Band gap and electron affinity across sheets that contain tellurium

I ran PBEsol calculations in GPAW 26.7.0 for 8 sheets that contain tellurium. The table gives their band gap and electron affinity. The crystal structures had been relaxed beforehand with PBE, a different method from the one used here.

| crystal | band gap (eV) | electron affinity (eV) |
|---|---|---|
| Ge2TeS | 0.957 | 3.4 |
| GeTe | 0.905 | 3.5 |
| GeSb2Te4 | 0.820 | 4.0 |
| MnBiSbTe4 | 0.485 | 4.2 |
| As2Te3 | 0.530 | 4.3 |
| ScSbTe3 | 0.483 | 4.9 |
| Bi4Te3Se3 | 0.784 | 4.9 |
| Sc3SbTe6 | 0.518 | 4.9 |

- 3 crystals in the table contain germanium. Their mean electron affinity is 3.6 eV, against 4.6 eV for the others.
- Crystals with a larger electron affinity mostly have a smaller band gap. It is a tendency, not a strict rule.
- Compare Bi4Te3Se3 with MnBiSbTe4. Bi4Te3Se3 has the larger electron affinity of the two, 4.9 eV against 4.2 eV. Its band gap is still larger, 0.784 eV against 0.485 eV.